Calculations with LDA, performed in GPAW 26.7.0, provide the band gap, formation energy and effective electron mass of the 12 crystals of two elements tabulated below.

\begin{tabular}{lrrr}
\hline
crystal & band gap (eV) & formation energy (eV/atom) & electron mass (mₑ) \\
\hline
ZrO2 (P2\_1/c) & 3.59 & -3.89 & 1.34 \\
HfO2 (fluorite) & 3.70 & -3.85 & 0.79 \\
Si3N4 (P31c) & 4.56 & -1.40 & 0.69 \\
TiO2 (fluorite) & 1.06 & -3.18 & 0.63 \\
HfS3 (P2\_1/m) & 0.78 & -1.40 & 0.61 \\
SrO (rock salt) & 3.18 & -3.07 & 0.50 \\
Al2O3 (C2/m) & 4.76 & -3.35 & 0.39 \\
Y2Se3 (P-3m1) & 0.93 & -1.81 & 0.37 \\
AlP (zinc blende) & 1.42 & -0.61 & 0.31 \\
PtAs2 (C2/c) & 0.35 & -0.33 & 0.11 \\
Sn3N4 (P6\_3/m) & 0.24 & 0.02 & 0.10 \\
GaSe (R3m) & 0.75 & -0.55 & 0.10 \\
\hline
\end{tabular}

With a formation energy of -3.89 eV/atom, ZrO2 is nearly matched by HfO2 (-3.85 eV/atom) in this respect, yet the effective electron mass differs markedly, being 1.34 mₑ for ZrO2 and 0.79 mₑ for HfO2. In general, the effective electron mass is smaller where the formation energy is higher. The trend does not hold for all pairs. The formation energy of Si3N4 is higher than that of Al2O3 (-1.40 eV/atom against -3.35 eV/atom), but its effective electron mass is larger (0.69 mₑ against 0.39 mₑ). For the rest of the table the mean effective electron mass is 0.33 mₑ, whereas for the 5 crystals that contain oxygen it is 0.73 mₑ.